Using VASP at the PBE+D3(BJ) level, we calculated the substitution energy and maximum gap near the Fermi level of 13 point defects in crystals that contain tin. The results are tabulated below.

```json
[
  {"crystal": "SnSeS", "crystal structure": "P3m1", "defect": "N-doped, cell of 36 atoms", "substitution energy (eV)": 3.05, "max. gap near the Fermi level (eV)": 0.29},
  {"crystal": "Sn3Se4S2", "crystal structure": "P3m1", "defect": "Hf-doped, cell of 36 atoms", "substitution energy (eV)": -2.41, "max. gap near the Fermi level (eV)": 0.33},
  {"crystal": "HfSn4Se3S7", "crystal structure": "Cm", "defect": "Te-doped, cell of 30 atoms", "substitution energy (eV)": 0.56, "max. gap near the Fermi level (eV)": 0.32},
  {"crystal": "SnS2", "crystal structure": "CdI2 type", "defect": "P-doped, +1.6% biaxial strain in the (0001) plane, cell of 27 atoms", "substitution energy (eV)": 2.07, "max. gap near the Fermi level (eV)": 0.70},
  {"crystal": "Zr2Sn2Se5S3", "crystal structure": "Cm", "defect": "Br-doped, cell of 24 atoms", "substitution energy (eV)": -0.47, "max. gap near the Fermi level (eV)": 0.29},
  {"crystal": "ZrSnO4", "crystal structure": "P-3m1", "defect": "P-doped, cell of 24 atoms", "substitution energy (eV)": 4.63, "max. gap near the Fermi level (eV)": 1.48},
  {"crystal": "TiSnF8", "crystal structure": "Cmmm", "defect": "Bi-doped, cell of 40 atoms", "substitution energy (eV)": 7.07, "max. gap near the Fermi level (eV)": 2.03},
  {"crystal": "PtSn2S6", "crystal structure": "P-3m1", "defect": "N-doped, cell of 36 atoms", "substitution energy (eV)": 3.40, "max. gap near the Fermi level (eV)": 0.39},
  {"crystal": "SnPb2I6", "crystal structure": "P3m1", "defect": "Al-doped, cell of 36 atoms", "substitution energy (eV)": 1.23, "max. gap near the Fermi level (eV)": 1.17},
  {"crystal": "ZrSnSe2S2", "crystal structure": "P3m1", "defect": "Ga-doped, cell of 24 atoms", "substitution energy (eV)": 0.50, "max. gap near the Fermi level (eV)": 0.22},
  {"crystal": "ZrHfSnS6", "crystal structure": "P3m1", "defect": "Bi-doped, cell of 36 atoms", "substitution energy (eV)": 4.96, "max. gap near the Fermi level (eV)": 0.82},
  {"crystal": "TiSn2S6", "crystal structure": "P-3m1", "defect": "Ta-doped, cell of 36 atoms", "substitution energy (eV)": 0.67, "max. gap near the Fermi level (eV)": 0.38},
  {"crystal": "HfSnO4", "crystal structure": "P-3m1", "defect": "N-doped, cell of 24 atoms", "substitution energy (eV)": 4.58, "max. gap near the Fermi level (eV)": 1.26}
]
```

On the whole, the maximum gap near the Fermi level tends to rise with the substitution energy. Compare N-doped SnSeS with Ta-doped TiSn2S6: the former has the higher substitution energy, at 3.05 eV against 0.67 eV, but its maximum gap near the Fermi level of 0.29 eV is smaller than the 0.38 eV of Ta-doped TiSn2S6. Bi-doped TiSnF8 tops the table for maximum gap near the Fermi level with 2.03 eV, while Ga-doped ZrSnSe2S2 comes last with 0.22 eV. The mean maximum gap near the Fermi level is 0.42 eV among the 9 crystals that contain sulfur and 1.48 eV among the rest. All defects are treated as neutral. Their energies refer to atoms exchanged with the pure elements.